Volume per atom, maximum atomic spin moment and formation energy of crystals that contain manganese

Listed below are the volume per atom, maximum atomic spin moment and formation energy of 13 crystals that contain manganese, as calculated with PBE+U in VASP 6.6.1.

```
crystal	structure	volume per atom (Å³)	max. spin moment of an atom (μB)	formation energy (eV/atom)
Sr2HfMnO6	Fm-3m	12.63	3.01	-3.16
Ta2MnO6	P4_2/mnm	12.19	4.61	-3.10
Hf2MnAu2F14	C2/m	15.73	4.69	-3.03
Ti2Nb6MnO21	Cm	13.80	3.08	-2.99
SrMn2Si2O8	P1	13.79	3.87	-2.80
V2MnAg2F14	C2/m	13.97	4.62	-2.48
TiMn5O8	C2/m	11.97	4.50	-2.32
RbV2MnO7	P2/c	13.49	3.88	-2.28
Na2Mn2B2O7	Cc	12.52	3.89	-2.28
CsCaMnO3	Cmce	17.33	3.84	-2.18
CsNaMnO3	Cmcm	15.83	3.00	-1.81
Mn3NiO7	R-3	11.32	3.16	-1.70
K2Na4Mn3O6	C2/c	15.70	4.51	-1.65
```

The highest formation energy in the table belongs to K2Na4Mn3O6, at −1.65 eV/atom, and the lowest to Sr2HfMnO6, at −3.16 eV/atom. Sorting the entries by volume per atom does not put them in any recognisable order of formation energy. Averaged over the 3 crystals that contain sodium, the formation energy is −1.91 eV/atom, against −2.60 eV/atom for the rest. Similar volume per atom (12.63 Å³ for Sr2HfMnO6, 12.52 Å³ for Na2Mn2B2O7) goes here with a clearly different formation energy (−3.16 eV/atom and −2.28 eV/atom).